Calculated values of band gaps for a set of crystals that contain thallium

We ran LAK calculations in VASP for 13 crystals that contain thallium, and the table shows the resulting band gaps. Structure relaxation was done in an earlier step, using r2SCAN. The mean atomic mass column needs no calculation of its own, since the formula fixes it.

```
crystal            structure  mean atomic mass (u)  band gap (eV)
ScTlCu2O4              P-3m1                  55.1            0.0
TlCu2Se2              I4/mmm                  97.9            0.0
LuYTl6                P4/mmm                 186.3            0.0
Cs2GaTlCl6            P4/mmm                  75.3            0.0
TlAuSe2                I-4m2                 139.8            0.0
TlSe                  I4/mcm                 141.7            0.6
TlAgTe                  Pnma                 146.6            1.0
TlBiS2                  R-3m                 119.4            1.1
TlPbBr3     cubic perovskite                 130.3            1.8
TlPbI3                  Pnma                 158.5            2.8
TlPbBr3                 Pnma                 130.3            3.1
TlPbCl3                 Pnma                 103.6            3.5
Tl6SiGeF14              Cmmm                  72.4            4.0
```

In this table, band gap and mean atomic mass do not appear to be related in any clear way. Along TlPbCl3 3.5 eV, TlPbBr3 (Pnma) 3.1 eV, TlPbI3 2.8 eV, where one element descends its group, the band gap drops steadily from one member to the next. If you split the table, the 4 crystals that contain lead come to a mean band gap of 2.8 eV, compared with 0.7 eV for the rest.